The values in the table below are the volume per atom, Poisson's ratio and shear modulus of 8 crystals that contain oxygen, calculated with r2SCAN using the unnamed code.

```
crystal	volume per atom (Å³)	Poisson's ratio	shear modulus (GPa)
TaIrO4 (Cmmm)	11.29	0.3981	60
GaBO3 (R-3c)	8.57	0.2695	117
ZnCdO2 (P3m1)	13.91	0.4032	25
MgZnGe4O10 (Amm2)	10.62	0.3254	76
ZrTiPb2O6 (P4/mmm)	13.27	0.2805	93
BaSrCa2Sb2O (Imm2)	29.96	0.2314	25
Ta2O5 (Pmmn)	13.81	0.3650	64
LiAgO (I4/mmm)	13.18	0.3445	25
```

The shear modulus tends to move opposite to the volume per atom, in the sense that crystals whose volume per atom is larger mostly have a lower shear modulus. ZrTiPb2O6 and TaIrO4 go against the trend. With a volume per atom of 13.27 Å³, ZrTiPb2O6 lies above TaIrO4 at 11.29 Å³, while its shear modulus is higher, at 93 GPa against 60 GPa. A further case is Ta2O5 set against LiAgO. Even though the volume per atom of Ta2O5 (13.81 Å³) is larger than that of LiAgO (13.18 Å³), its shear modulus is higher, at 64 GPa compared with 25 GPa for LiAgO. Of all the crystals in the table, BaSrCa2Sb2O has the largest volume per atom, at 29.96 Å³, while GaBO3 has the smallest, at 8.57 Å³. ZnCdO2 and Ta2O5 have nearly the same volume per atom, 13.91 Å³ and 13.81 Å³, yet their shear moduli differ clearly, at 25 GPa and 64 GPa. Calculations like these leave open whether all of the crystals can be made, and some have so far only been described on paper.